### Defect formation energy, maximum atomic spin moment and gap between filled and empty levels across point defects in crystals that contain selenium

The table lists the defect formation energy, maximum atomic spin moment and gap between filled and empty levels of 6 point defects in crystals that contain selenium, calculated with r2SCAN+rVV10 in VASP.

```
crystal,crystal structure,defect,defect formation energy (eV),max. spin moment of an atom (μB),gap between filled and empty levels (eV)
MoSe2,P6_3/mmc,"Mo-on-Se antisite, cell of 24 atoms",3.80,1.98,0.137
W2Mo2TeSe7,Cm,"Mo-on-Se antisite (site 1 of 7), cell of 24 atoms",5.06,1.92,0.151
WSeS,P-6m2,"W-on-S antisite, cell of 24 atoms",6.58,1.50,0.049
WMo3Se8,Pmm2,"Se-on-Mo antisite (site 1 of 3), cell of 24 atoms",5.49,0.94,0.000
Mo2TeSe2S,P3m1,"Mo vacancy (next to 3 S and 3 Se), cell of 23 atoms",5.91,0.30,0.000
W3MoTe4Se4,Pm,"Te vacancy (site 2 of 4), cell of 23 atoms",2.87,0.00,0.000
```

Of all entries, the Mo-on-Se antisite in MoSe2 reaches the largest maximum atomic spin moment (1.98 μB), while the Te vacancy in W3MoTe4Se4 stays at the smallest (0.00 μB). In most pairs of crystals, the one with the larger gap between filled and empty levels also has the larger maximum atomic spin moment. The Mo-on-Se antisite in W2Mo2TeSe7 breaks the pattern relative to the Mo-on-Se antisite in MoSe2. Its gap between filled and empty levels is larger (0.151 eV against 0.137 eV), and still its maximum atomic spin moment is smaller (1.92 μB against 1.98 μB). The mean maximum atomic spin moment is 0.74 μB for the 3 crystals that contain tellurium and 1.47 μB for all others. Each defect is neutral, and its energy counts the exchanged atoms against the pure elements.